Formation energy and band gap of crystals of space group Cm

We ran PBEsol calculations in Quantum ESPRESSO on 10 crystals of space group Cm, and what you see in the table are the resulting formation energy and band gap. The mean atomic mass isn't something we calculated. It follows directly from the formula.

| crystal | formation energy (eV/atom) | band gap (eV) | mean atomic mass (u) |
|---|---|---|---|
| Ba3SrSi4N8 | -1.30 | 2.912 | 45.3 |
| MgTaVO6 | -2.67 | 2.446 | 39.1 |
| AlGa4AsP4 | -0.42 | 1.395 | 50.5 |
| AlGa2In2P5 | -0.35 | 1.338 | 55.1 |
| GaIn2As2N | -0.13 | 0.000 | 77.2 |
| KZrTiSnO6 | -2.37 | 0.000 | 39.3 |
| Co2NiAs2Cl2 | -0.16 | 0.000 | 56.8 |
| AlIn4As3N2 | -0.02 | 0.000 | 73.9 |
| Al2Ga4Sb3N3 | -0.20 | 0.000 | 61.7 |
| Ga3In3SbAs2P3 | -0.17 | 0.000 | 76.5 |

For formation energy, the two ends are AlIn4As3N2 at -0.02 eV/atom and MgTaVO6 at -2.67 eV/atom. So formation energy and mean atomic mass tend to rise together, and a higher formation energy generally means a higher mean atomic mass. If you compare Co2NiAs2Cl2 with Al2Ga4Sb3N3, it goes against the trend. Co2NiAs2Cl2 has the higher formation energy (-0.16 eV/atom against -0.20 eV/atom), and still its mean atomic mass (56.8 u) is lower than that of Al2Ga4Sb3N3 (61.7 u). For the formation energy, the 5 crystals that contain arsenic give a mean of -0.18 eV/atom, and all the others a mean of -1.38 eV/atom.